### Band gaps in crystals of space group Cmc2_1 from calculations

For 13 crystals of space group Cmc2_1, the band gaps were calculated with PBE+D3(BJ). The calculations were done in GPAW 26.7.0. The table shows the results. The mean atomic mass depends only on the chemical formula. It is therefore not a calculated property.

| crystal | mean atomic mass (u) | band gap (eV) |
|---|---|---|
| ZrTiTe4 | 108.2 | 0.00 |
| AlGa2N3 | 34.7 | 2.53 |
| SnO | 67.4 | 1.17 |
| BrF3 | 34.2 | 2.04 |
| WTeC | 107.8 | 0.00 |
| In2Te5 | 123.9 | 0.59 |
| MgSn2O3 | 51.6 | 1.09 |
| CrI2 | 101.9 | 0.00 |
| AlHO2 | 15.0 | 5.52 |
| HfSiTe4 | 119.5 | 0.21 |
| AsH4F | 16.3 | 6.02 |
| HfGeTe4 | 126.9 | 0.17 |
| MoTeC | 78.5 | 0.00 |

The mean band gap differs between two groups. It is 0.16 eV for the 6 crystals that contain tellurium. It is 2.62 eV for the others. Crystals with a higher mean atomic mass tend to have a smaller band gap. This is a general trend and not a strict rule. One exception can be seen when In2Te5 is compared with MoTeC. In2Te5 has the higher mean atomic mass, 123.9 u against 78.5 u. But its band gap is larger, 0.59 eV against 0.00 eV. Another case is HfSiTe4 compared with CrI2. Here HfSiTe4 has 119.5 u for the mean atomic mass and CrI2 has 101.9 u. For the band gap, the value of HfSiTe4 is 0.21 eV and that of CrI2 is 0.00 eV. This means that HfSiTe4 has the higher mean atomic mass but a larger band gap.